The table below lists the surface energy and minimum direct gap of 12 films that contain cadmium, calculated with PBEsol in VASP.

| crystal | crystal structure | film | surface energy (J/m²) | minimum direct gap (eV) |
|---|---|---|---|---|
| Cd3TeSeS(010) | Cm | 6.5 Å | 0.34 | 1.562 |
| CdS(110) | zinc blende | 18.6 Å | 0.43 | 1.312 |
| V2CdO6(010) | C2/m | 7.2 Å | 0.51 | 2.820 |
| ZnCd2Te2S(11-20) | P3m1 | 4.3 Å | 0.24 | 2.121 |
| Zn2CdO3(110) | I4/mmm | 9.0 Å | 0.51 | 0.917 |
| Cd5Se2S3(010) | Cm | 8.4 Å | 0.37 | 1.530 |
| CdHgS2(100) | Pna2_1 | 7.2 Å | 0.28 | 1.125 |
| Zn3CdHgSe5(100) | Imm2 | 8.2 Å | 0.33 | 1.180 |
| Zn4CdTe5(11-20) | R3m | 4.3 Å | 0.26 | 2.268 |
| Cd2HgF6(100) | Immm | 7.7 Å | 0.51 | 2.061 |
| Mg2CdO3(100) | C2/m | 19.8 Å | 0.69 | 2.051 |
| Cd2As2O7(110) | C2/m | 16.4 Å | 0.48 | 2.099 |

The smallest minimum direct gap is obtained for Zn2CdO3(110) (0.917 eV) and the largest minimum direct gap for V2CdO6(010) (2.820 eV). No consistent tendency linking surface energy to minimum direct gap can be made out from these data.